# Computed shear modulus, bulk modulus, maximum zone-centre phonon frequency without LO shift and volume per atom for crystals that contain tantalum

The table below lists the shear modulus, bulk modulus, maximum zone-centre phonon frequency without LO shift and volume per atom of 11 crystals that contain tantalum, as calculated with PET-MAD-S 1.6 in UPET.

```json
[
  {"crystal": "ZrTa5CN5 (P3m1)", "shear modulus (GPa)": 178.4, "bulk modulus (GPa)": 258, "max. phonon at Γ, no LO shift (cm⁻¹)": 709.26, "volume per atom (Å³)": 10.932},
  {"crystal": "Ta2WN3 (P-6m2)", "shear modulus (GPa)": 175.6, "bulk modulus (GPa)": 280, "max. phonon at Γ, no LO shift (cm⁻¹)": 520.47, "volume per atom (Å³)": 10.546},
  {"crystal": "Ta5VC6 (P-3m1)", "shear modulus (GPa)": 152.0, "bulk modulus (GPa)": 250, "max. phonon at Γ, no LO shift (cm⁻¹)": 655.84, "volume per atom (Å³)": 10.742},
  {"crystal": "TaNbMoSi6 (P2)", "shear modulus (GPa)": 146.9, "bulk modulus (GPa)": 177, "max. phonon at Γ, no LO shift (cm⁻¹)": 409.87, "volume per atom (Å³)": 13.961},
  {"crystal": "TaWMoP3 (Cm)", "shear modulus (GPa)": 117.9, "bulk modulus (GPa)": 202, "max. phonon at Γ, no LO shift (cm⁻¹)": 396.33, "volume per atom (Å³)": 14.880},
  {"crystal": "TaNb5N6 (C2/m)", "shear modulus (GPa)": 113.0, "bulk modulus (GPa)": 259, "max. phonon at Γ, no LO shift (cm⁻¹)": 585.98, "volume per atom (Å³)": 10.806},
  {"crystal": "TaWMoN3 (P3m1)", "shear modulus (GPa)": 103.1, "bulk modulus (GPa)": 286, "max. phonon at Γ, no LO shift (cm⁻¹)": 543.24, "volume per atom (Å³)": 10.345},
  {"crystal": "Ta2AlC (R-3m)", "shear modulus (GPa)": 102.7, "bulk modulus (GPa)": 158, "max. phonon at Γ, no LO shift (cm⁻¹)": 639.63, "volume per atom (Å³)": 14.318},
  {"crystal": "TaMo6 (Fmmm)", "shear modulus (GPa)": 95.9, "bulk modulus (GPa)": 174, "max. phonon at Γ, no LO shift (cm⁻¹)": 214.16, "volume per atom (Å³)": 16.070},
  {"crystal": "TaNb3Sb2As2 (Cm)", "shear modulus (GPa)": 76.4, "bulk modulus (GPa)": 141, "max. phonon at Γ, no LO shift (cm⁻¹)": 265.52, "volume per atom (Å³)": 19.382},
  {"crystal": "TaNb2 (cubic Laves)", "shear modulus (GPa)": 39.7, "bulk modulus (GPa)": 164, "max. phonon at Γ, no LO shift (cm⁻¹)": 352.81, "volume per atom (Å³)": 18.392}
]
```

Where the volume per atom is larger, the maximum zone-centre phonon frequency without LO shift is usually lower. This does not hold for ZrTa5CN5 and TaWMoN3. The volume per atom is 10.932 Å³ for ZrTa5CN5 and 10.345 Å³ for TaWMoN3, while the maximum zone-centre phonon frequency without LO shift is 709.26 cm⁻¹ and 543.24 cm⁻¹, so the maximum zone-centre phonon frequency without LO shift of ZrTa5CN5 is higher. The 3 crystals that contain carbon have a mean maximum zone-centre phonon frequency without LO shift of 668.24 cm⁻¹, compared with 411.05 cm⁻¹ for the others. The values of maximum zone-centre phonon frequency without LO shift are bounded by those of ZrTa5CN5 and TaMo6, at 709.26 cm⁻¹ and 214.16 cm⁻¹ respectively.